Calculated band gap and mean nearest-neighbour distance of crystals of space group I-42m

We calculated the band gap and mean nearest-neighbour distance of 14 crystals of space group I-42m with r2SCAN. The runs were done in VASP. The table shows the results.

\begin{tabular}{lrr}
\hline
crystal & band gap (eV) & mean nearest-neighbour distance (Å) \\
\hline
MnCu2SnTe4 & 0.00 & 2.629 \\
In2CdGeBi4 & 0.00 & 2.822 \\
VCu3Se4 & 0.00 & 2.351 \\
SrLaTi2O6 & 0.00 & 2.097 \\
Cu2SnO4 & 0.00 & 1.948 \\
RbScTa2O6 & 0.00 & 2.122 \\
CaCu2GeSe4 & 0.98 & 2.456 \\
Ga3AlAs4 & 1.33 & 2.454 \\
K2AlInTe4 & 1.69 & 2.917 \\
Li2MgGeSe4 & 2.17 & 2.435 \\
BaZr2SnO6 & 3.03 & 2.221 \\
BaZr2PbO6 & 3.80 & 2.230 \\
Hf3TiO8 & 3.82 & 1.970 \\
ZrHf2SnO8 & 4.40 & 2.029 \\
\hline
\end{tabular}

Cu2SnO4 and Hf3TiO8 are close in mean nearest-neighbour distance (1.948 Å and 1.970 Å). They are far apart in band gap (0.00 eV and 3.82 eV). There is no clear link between the mean nearest-neighbour distance and the band gap here. The 3 crystals that contain zirconium have a mean band gap of 3.74 eV. The others have a mean of 0.91 eV.

Whether all of these crystals can be made is not settled by these calculations. Some are only on paper.